The table below has 6 crystals of space group P4/mmm in it. The columns are elastic constant C33, elastic constant C44 and basal-plane product of resistivity and mean free path. None of it is measured. It all comes from PBEsol runs in GPAW 26.7.0.

```
crystal  C33 (GPa)  C44 (GPa)  basal-plane product of resistivity and mean free path (×10⁻¹⁶ Ω m²)
TaCuIr2     422.73        158                                                                 24.2
TaAl2Cu     258.65        102                                                                 16.5
Ta2RuW      449.55         99                                                                 15.5
Ru2SiGe     464.42         72                                                                 14.5
Ta2IrW      432.14        101                                                                  9.9
V3Mo        318.84         22                                                                  4.4
```

- The basal-plane product of resistivity and mean free path runs from 4.4 ×10⁻¹⁶ Ω m² for V3Mo up to 24.2 ×10⁻¹⁶ Ω m² for TaCuIr2.
- Put the elastic constant C44 next to the basal-plane product of resistivity and mean free path. Mostly, when one goes up, so does the other.
- The trend isn't perfect. Compare Ta2IrW with Ta2RuW. Elastic constant C44: 101 GPa and 99 GPa. Basal-plane product of resistivity and mean free path: 9.9 ×10⁻¹⁶ Ω m² and 15.5 ×10⁻¹⁶ Ω m². So Ta2IrW has the higher elastic constant C44, but its basal-plane product of resistivity and mean free path is smaller.